# Calculated formation energy and volume per atom of crystals of two elements

For 17 crystals of two elements, the formation energy and volume per atom were calculated with r2SCAN. The program used was the unnamed code. The table below shows the results.

| crystal | formation energy (eV/atom) | volume per atom (Å³) |
|---|---|---|
| V3Au (Pm-3n) | -0.0744 | 14.17 |
| BaSn5 (P6/mmm) | -0.1520 | 31.91 |
| PaN (rock salt) | -1.7857 | 15.13 |
| Th3Cd5 (Cmcm) | -0.1337 | 27.00 |
| Sc6O (P-31m) | -0.9118 | 20.99 |
| NbPt (NiAs type) | -0.2397 | 18.97 |
| AlRu3 (Pm-3n) | 0.0254 | 13.87 |
| TaNi2 (I4/mmm) | -0.3170 | 12.90 |
| NiSi (Pmmn) | -0.4146 | 11.32 |
| CoGe2 (fluorite) | -0.0181 | 14.64 |
| AgAu3 (P-3m1) | -0.0343 | 17.46 |
| LaC2 (I4/mmm) | -0.4000 | 17.13 |
| Si7C (Cm) | 0.1480 | 17.34 |
| AlW3 (Pm-3n) | -0.0841 | 15.36 |
| LaSb (rock salt) | -1.5358 | 35.32 |
| CaO2 (I4_1/amd) | -1.3232 | 16.79 |
| Ir2W (cubic Laves) | 0.3351 | 15.34 |

There is no clear trend linking the formation energy to the volume per atom in this set of crystals. Ir2W has the highest formation energy, 0.3351 eV/atom. PaN has the lowest, -1.7857 eV/atom.